This table collects the calculated defect formation energy and maximum gap near the Fermi level of 8 point defects in crystals that contain oxygen. VASP serves for all calculations, which use PBE.

```
crystal,crystal structure,defect,defect formation energy (eV),max. gap near the Fermi level (eV)
SiO2,P2_13,"Si vacancy (site 1 of 2), cell of 23 atoms",16.02,4.514
GaBiO3,R3c,"Bi-on-Ga antisite, cell of 30 atoms",3.31,2.454
HfSnO4,Cmmm,"O vacancy (next to 2 Hf and 1 Sn), cell of 23 atoms",4.53,2.074
BeSO4,I-4,"Be vacancy, cell of 29 atoms",9.13,6.200
MgZnSn2O6,R3,"Sn-on-Zn antisite, cell of 40 atoms",1.69,1.399
Ta2O5,Cmmm,"O vacancy (site 3 of 3), cell of 27 atoms",2.31,1.109
LaYO3,Cm,"O vacancy (site 1 of 9), cell of 29 atoms",6.26,2.758
HfGeO4,I4_1/a,"Ge vacancy, cell of 23 atoms",10.45,3.389
```

The maximum gap near the Fermi level ranges from 1.109 eV for the O vacancy in Ta2O5 to 6.200 eV for the Be vacancy in BeSO4. The defect formation energy and the maximum gap near the Fermi level follow a common trend: where the defect formation energy is higher, the maximum gap near the Fermi level is usually larger too. Compared with the Be vacancy in BeSO4, the Si vacancy in SiO2 has a higher defect formation energy (16.02 eV against 9.13 eV), yet a smaller maximum gap near the Fermi level (4.514 eV against 6.200 eV), contrary to the trend. Defect energies refer to neutral defects, with atoms exchanged with the pure elements.